Calculated band gap and effective electron mass for crystals with the rock-salt structure

Calculations with TASK in GPAW 26.7.0 give the band gap and effective electron mass of the 6 crystals with the rock-salt structure shown in the table. Before the calculations, each structure was relaxed using r2SCAN.

| crystal | band gap (eV) | electron mass (mₑ) |
|---|---|---|
| LiCl | 9.453 | 0.460 |
| NaCl | 8.795 | 0.445 |
| TlCl | 4.246 | 0.406 |
| SrS | 4.051 | 0.432 |
| InCl | 2.780 | 0.364 |
| PbTe | 1.696 | 0.178 |

- The effective electron mass ranges from 0.178 mₑ for PbTe to 0.460 mₑ for LiCl.
- Crystals with a larger effective electron mass tend to have a larger band gap as well.
- Compare SrS and TlCl: the effective electron mass is 0.432 mₑ for SrS and 0.406 mₑ for TlCl, so SrS has the larger effective electron mass. Its band gap, however, is smaller: 4.051 eV against 4.246 eV.